The table lists the work function and mean nearest-neighbour distance of 13 films with (100) faces, calculated with PBE in VASP.

```
crystal       crystal structure                    film  work function (eV)  mean nearest-neighbour distance (Å)
TaAl3(100)               I4/mmm                   3.9 Å                 4.3                                2.682
PdSn(100)                  Pnma                   6.2 Å                 4.2                                2.677
SrCdSi3(100)               I4mm                   9.3 Å                 3.5                                2.645
TaAs(100)                     –  9 Å, As at the surface                 4.7                                2.583
CoCu(100)                  C2/m                   8.2 Å                 4.8                                2.443
PdPtSi(100)               I-4m2                   8.2 Å                 5.0                                2.435
Co2Cu(100)                 C2/m                   9.0 Å                 4.5                                2.433
TiNiSi(100)                Pnma                   6.2 Å                 4.6                                2.358
NiSi(100)                     –  8 Å, Si at the surface                 4.8                                2.284
NiPtSi2(100)             Pmn2_1                   3.5 Å                 4.6                                2.249
Ti2TeO3(100)                  –  9 Å, Te at the surface                 4.6                                2.048
PtIrO4(100)             P-42_1m                   6.9 Å                 6.6                                1.965
SrN2(100)                I4/mmm                  13.5 Å                 2.2                                1.678
```

Of all entries, TaAl3(100) has the largest mean nearest-neighbour distance and SrN2(100) the smallest: 2.682 Å and 1.678 Å. No clear link between work function and mean nearest-neighbour distance is visible here.